Basal-plane product of resistivity and mean free path, Drude plasma energy and density in crystals of space group R3m

Values of basal-plane product of resistivity and mean free path, Drude plasma energy and density are given for 6 crystals of space group R3m. All were obtained from PBEsol calculations performed with the unnamed plane-wave code. The calculations do not indicate which of these crystals can actually be made, and certain of them have been described only in theory.

```
crystal,basal-plane product of resistivity and mean free path (×10⁻¹⁶ Ω m²),Drude plasma energy (eV),density (g/cm³)
GaInSbN,28.731,3.02,6.2
ZrHfN2,12.517,5.18,8.4
TiMoN,11.374,4.27,7.3
VWC2,8.718,4.97,9.0
ZrTaCN,8.044,6.78,10.8
TiTaCN,7.006,6.84,10.4
```

- The density ranges from 6.2 g/cm³ for GaInSbN to 10.8 g/cm³ for ZrTaCN.
- Where the density is higher, the Drude plasma energy is mostly higher too.
- Although VWC2 has a higher density than ZrHfN2 (9.0 g/cm³ and 8.4 g/cm³), its Drude plasma energy of 4.97 eV is lower than the 5.18 eV of ZrHfN2.
- The 3 crystals in the table that contain carbon differ in mean density from the others: 10.1 g/cm³ compared with 7.3 g/cm³.